Density of states near the Fermi level and formation energy for crystals that contain titanium

For each of 11 crystals that contain titanium, the file records the density of states near the Fermi level and formation energy as calculated with LDA using SIESTA. These calculations do not show whether all of these crystals can be made, and some of them exist only on paper.

```
crystal             DOS within 0.2 eV of the Fermi level (states/eV per atom)  formation energy (eV/atom)
TiTa2W (Heusler)                                                        1.371                       -0.04
HfTi3 (P-6m2)                                                           1.019                        0.04
TiWSi (Cmcm)                                                            0.748                       -0.17
Ti3Cu5IrW (Amm2)                                                        0.677                       -0.08
ZrTi2NiSi4 (Pmm2)                                                       0.650                       -0.54
TiTaAl5Co (P4/mmm)                                                      0.585                       -0.25
TiWO4 (Cmmm)                                                            0.563                       -2.92
TiNiGe2 (Pmn2_1)                                                        0.449                       -0.37
Hf2Ti3N5 (I4/mmm)                                                       0.387                       -2.43
MgTiB4 (P6/mmm)                                                         0.137                       -0.66
TiAlCN (P4/mmm)                                                         0.065                       -1.23
```

At 0.04 eV/atom, the formation energy of HfTi3 is the highest in the table, whereas that of TiWO4, at -2.92 eV/atom, is the lowest. Sorting the table by formation energy shows that the density of states near the Fermi level is mostly higher where the formation energy is higher, though not in every case. One counter-example is MgTiB4, whose formation energy of -0.66 eV/atom is higher than the -2.92 eV/atom of TiWO4. Even so, its density of states near the Fermi level is lower, at 0.137 states/eV per atom compared with 0.563 states/eV per atom.